### Calculated formation energy and mean nearest-neighbour distance for crystals that contain barium

The following data cover 13 crystals that contain barium. For each, the table gives the formation energy and mean nearest-neighbour distance, calculated with LDA in SIESTA 5.4.2.

| crystal | formation energy (eV/atom) | mean nearest-neighbour distance (Å) |
|---|---|---|
| BaSn3 (Cu3Au type) | -0.513 | 3.4465 |
| BaMnPb2 (I4/mmm) | 0.004 | 3.0201 |
| RbBaInP2 (P-4m2) | -0.366 | 3.0086 |
| Ba3SrBr2N2 (Pm) | -1.769 | 2.8251 |
| BaGa5 (P6/mmm) | -0.340 | 2.8045 |
| BaCd2SbP (P3m1) | -0.551 | 2.7980 |
| BaAlS2F (P4/mmm) | -2.380 | 2.3777 |
| BaRh2B2 (I4/mmm) | -0.539 | 2.3456 |
| BaNaZr2O6 (P4/mmm) | -3.341 | 2.2321 |
| BaNb2PbO6 (P4/mmm) | -2.885 | 2.1839 |
| BaSbO3 (C2/m) | -2.453 | 2.1815 |
| BaCaZr2O6 (Pmm2) | -3.809 | 2.1432 |
| BaNaTi2O6 (P4/mmm) | -3.242 | 2.1030 |

The formation energy and the mean nearest-neighbour distance tend to go together here. Where the formation energy is higher, the mean nearest-neighbour distance is mostly larger as well. Compare BaGa5 with BaSn3: the formation energy of BaGa5 is higher (-0.340 eV/atom against -0.513 eV/atom), while its mean nearest-neighbour distance is smaller (2.8045 Å against 3.4465 Å). This runs against the tendency. Of the crystals listed, 5 contain oxygen. Their mean formation energy is -3.146 eV/atom, while that of the others is -0.807 eV/atom.